Calculations with PET-OMat-S in UPET 0.3.1 yield the bulk modulus, volume per atom and elastic constant C44 of 16 crystals of three elements, which the table collects.

<table>
<tr><th>crystal</th><th>structure</th><th>bulk modulus (GPa)</th><th>volume per atom (Å³)</th><th>C44 (GPa)</th></tr>
<tr><td>Nb3V2N5</td><td>R-3m</td><td>275.6</td><td>10.152</td><td>159.82</td></tr>
<tr><td>Hf4CN3</td><td>I4/mmm</td><td>250.2</td><td>11.892</td><td>131.19</td></tr>
<tr><td>Ta2NbC3</td><td>P-62c</td><td>251.7</td><td>12.324</td><td>121.69</td></tr>
<tr><td>NbAl10W</td><td>P312</td><td>109.8</td><td>15.834</td><td>106.25</td></tr>
<tr><td>PrRu3C2</td><td>P6/mmm</td><td>239.6</td><td>13.038</td><td>100.45</td></tr>
<tr><td>VMnC</td><td>I-4m2</td><td>124.5</td><td>10.459</td><td>73.32</td></tr>
<tr><td>Al5Cu3Pt2</td><td>P4/mmm</td><td>136.6</td><td>13.972</td><td>72.96</td></tr>
<tr><td>TiCoCu2</td><td>P4mm</td><td>147.9</td><td>12.650</td><td>67.77</td></tr>
<tr><td>LiAlAg2</td><td>Heusler</td><td>71.1</td><td>15.909</td><td>54.66</td></tr>
<tr><td>AlCoCu2</td><td>R3m</td><td>135.2</td><td>12.251</td><td>52.24</td></tr>
<tr><td>Sc2GaFe3</td><td>P6_3/mmc</td><td>93.8</td><td>14.785</td><td>46.34</td></tr>
<tr><td>TiAl2Ni</td><td>Heusler</td><td>115.1</td><td>14.148</td><td>40.05</td></tr>
<tr><td>YCrGe3</td><td>P6_3/mmc</td><td>108.8</td><td>18.247</td><td>39.45</td></tr>
<tr><td>Zn5TeS4</td><td>I-4m2</td><td>61.8</td><td>21.916</td><td>38.14</td></tr>
<tr><td>TiGa2Ag</td><td>Heusler</td><td>87.7</td><td>16.767</td><td>19.54</td></tr>
<tr><td>CoCuSn4</td><td>P4/mmm</td><td>62.5</td><td>21.233</td><td>19.43</td></tr>
</table>

- Of the crystals in the table, Nb3V2N5 has the highest bulk modulus, 275.6 GPa, and Zn5TeS4 the lowest bulk modulus, 61.8 GPa.
- In most cases, where the volume per atom is larger, the bulk modulus is lower.
- The tendency does not hold for PrRu3C2 and VMnC. Although PrRu3C2 has a larger volume per atom (13.038 Å³, compared with 10.459 Å³), its bulk modulus is higher: 239.6 GPa against 124.5 GPa.
- The 4 crystals that contain carbon have a mean bulk modulus of 216.5 GPa, the others one of 117.2 GPa.
- Although the volume per atom of Ta2NbC3 (12.324 Å³) is close to that of AlCoCu2 (12.251 Å³), their bulk moduli differ clearly, at 251.7 GPa and 135.2 GPa.